For each of 6 crystals that contain zinc, we calculated the maximum atomic spin moment and band gap with HSE06, using the unnamed plane-wave code, and the results are collected in the table below. Before these calculations, the structures had been relaxed with another method, PBE.

| crystal | max. spin moment of an atom (μB) | band gap (eV) |
|---|---|---|
| Zn2Co6BN (P4/mmm) | 1.6 | 0.000 |
| Cs2ZnMoF6 (Fm-3m) | 1.1 | 0.000 |
| ZnCuSn2O6 (R3) | 0.7 | 0.000 |
| MnZnSe2 (R3m) | 4.4 | 1.534 |
| ZnNiO2 (P1) | 1.7 | 2.335 |
| MnZnS2 (Cm) | 4.2 | 3.009 |

As a rule, though not without exceptions, the crystals whose band gap is larger also have a larger maximum atomic spin moment. ZnNiO2 and MnZnSe2 are an example that does not fit. Although the band gap of ZnNiO2 is larger (2.335 eV, versus 1.534 eV for MnZnSe2), its maximum atomic spin moment is smaller (1.7 μB, versus 4.4 μB).